This table gives calculated values of minimum direct gap and volume per atom for 9 crystals of four elements. The calculations were done with r2SCAN+D3(BJ) in the unnamed plane-wave code. The mean atomic mass is included for comparison. It follows from the formula rather than from the calculations.

```
crystal,structure,minimum direct gap (eV),mean atomic mass (u),volume per atom (Å³)
GaInTeSe,R3m,0.96,97.78,29.975
GaIn3Se3S,Pm,0.97,85.39,27.397
ZrPtSe2S2,Pm,0.87,84.73,21.912
BaPIO2,Cmcm,2.22,65.44,22.622
Y2TaN3O,Immm,0.56,59.54,13.440
AgCNO,Cmcm,2.58,37.47,14.668
SrCaTi2O6,I-42m,2.64,31.94,11.436
H2SeC4N,P2_1/c,2.95,17.88,12.286
H4SeCN2,P2_1/c,4.25,15.38,12.521
```

Broadly speaking, where the mean atomic mass is higher, the minimum direct gap is smaller. Compare GaIn3Se3S with Y2TaN3O. Although GaIn3Se3S has the higher mean atomic mass of the two (85.39 u and 59.54 u), its minimum direct gap of 0.97 eV is larger than the 0.56 eV of Y2TaN3O. Splitting the table in two is useful here: the 3 crystals that contain carbon average 3.26 eV in minimum direct gap, and the others average 1.37 eV. The largest minimum direct gap in this table is that of H4SeCN2, 4.25 eV, while the smallest is that of Y2TaN3O, 0.56 eV.